For 7 crystals that contain gallium, the densities of states at the Fermi level were calculated with WC, using FLEUR MaX-R8.1, and are collected in the table below. These calculations use structures that had already been relaxed with PBE. The mean atomic mass is simply worked out from the formula, not obtained from the calculations.

```
crystal,structure,mean atomic mass (u),DOS at the Fermi level (states/eV per atom)
Ga2PN,P3m1,46.11,0.107
Li2GaPd,F-43m,47.51,0.371
Mn6GaAuC2,P4/mmm,62.03,0.944
GaInCo2Cu2,P-6m2,71.58,0.581
Al2GaNi2Pt,Cmmm,72.69,0.377
GaNi2Cu2Ag3,Pmmm,79.73,0.311
Al2GaPd2Pt,Cmmm,88.60,0.317
```

No clear connection between the mean atomic mass and the density of states at the Fermi level can be read from this table.